## Properties of films that contain sodium: electron affinity, surface energy and ionisation energy

Using Quantum ESPRESSO 7.5, the electron affinity, surface energy and ionisation energy of 7 films that contain sodium were calculated with PBEsol. The results are tabulated below.

\begin{tabular}{lrrrrr}
\hline
crystal & crystal structure & film & electron affinity (eV) & surface energy (J/m²) & ionisation energy (eV) \\
\hline
NaAgO(110) & I4/mmm & 6.6 Å & 2.43 & 0.3 & 3.97 \\
Na4H3F(110) & P4/mmm & 9.5 Å & 0.86 & 0.2 & 4.25 \\
Na2Se3(110) & Cmc2\_1 & 5.8 Å & 3.25 & 0.2 & 4.60 \\
Na2HCl(11-20) & R-3m & 7.4 Å & 1.46 & 0.3 & 4.78 \\
KNaI2(11-20) & R-3m & 9.4 Å & 2.12 & 0.2 & 5.55 \\
Na3Li3I2Cl4(110) & P2/m & 6.9 Å & 2.05 & 0.2 & 6.12 \\
K3Na2Cl5(010) & Immm & 6.1 Å & 1.37 & 0.1 & 6.34 \\
\hline
\end{tabular}

At the top of the range in ionisation energy stands K3Na2Cl5(010) with 6.34 eV. At the bottom stands NaAgO(110) with 3.97 eV. Where the ionisation energy is higher, the surface energy is usually lower. An exception is seen for Na2HCl(11-20) and Na4H3F(110): Na2HCl(11-20) has the higher ionisation energy of the two (4.78 eV against 4.25 eV), yet its surface energy is higher (0.3 J/m² against 0.2 J/m²). The 3 crystals that contain chlorine have a mean ionisation energy of 5.75 eV, against 4.59 eV for the remaining crystals.